Below are 8 crystals of space group I4/mmm. Their volume per atom and density come from calculations with PBE, run in VASP. The mean atomic mass follows from the formula alone. No calculation of the crystal is needed for it.

```
crystal,volume per atom (Å³),mean atomic mass (u),density (g/cm³)
Ta3Mo,17.93,160,14.8
Sn3H,23.07,89,6.4
Ga3InP4,18.30,56,5.1
Ti,17.33,48,4.6
Mg2HfO4,13.01,42,5.3
BaBe3,18.79,41,3.6
GeP5,18.34,38,3.4
Na,37.02,23,1.0
```

The highest density in this set belongs to Ta3Mo, and the lowest density belongs to Na. Their values are 14.8 g/cm³ and 1.0 g/cm³. For most crystals here, the mean atomic mass and the density change in the same direction. A higher mean atomic mass usually comes with a higher density. Ga3InP4 and Mg2HfO4 go against this tendency. Ga3InP4 has the higher mean atomic mass of the two (56 u and 42 u), but its density of 5.1 g/cm³ is lower than that of Mg2HfO4, which is 5.3 g/cm³. The heavier atoms of Ga3InP4 would, on their own, raise its density. Its volume per atom, however, is 18.30 Å³, while that of Mg2HfO4 is 13.01 Å³. Density is mass divided by volume, so the larger volume makes Ga3InP4 the less dense of the two.